Calculated lattice parameter c and volume per atom for crystals of space group P422

The table lists lattice parameter c and volume per atom for 15 crystals of space group P422, calculated with MACE-MPA-0 in MACE 0.3.16.

| crystal | c (Å) | volume per atom (Å³) |
|---|---|---|
| CoNiW8Si2 | 4.831 | 14.16 |
| HfTi2GeO8 | 4.858 | 10.00 |
| HfTi2NbO8 | 4.900 | 10.51 |
| Ta8B3C | 5.024 | 13.59 |
| ZrHfNb2O8 | 5.102 | 11.27 |
| Ta8BC3 | 5.104 | 13.20 |
| Nb8FeCoSi2 | 5.111 | 16.21 |
| Mn2In8CuAu | 5.591 | 21.44 |
| ZrHfTi2S8 | 6.012 | 19.68 |
| TaNbS8 | 6.178 | 19.16 |
| TaNbSe8 | 6.295 | 23.07 |
| ZrHfTi2Se8 | 6.314 | 23.06 |
| HfWS8 | 6.314 | 19.57 |
| HfWSe8 | 6.480 | 23.72 |
| TaNbTe8 | 6.671 | 29.67 |

In most pairs of crystals, the one with the larger lattice parameter c also has the larger volume per atom. A departure from this pattern is seen for ZrHfNb2O8 and CoNiW8Si2. Their lattice parameters c are 5.102 Å and 4.831 Å, so ZrHfNb2O8 has the larger lattice parameter c, but the volumes per atom are 11.27 Å³ and 14.16 Å³, so the volume per atom of ZrHfNb2O8 is smaller.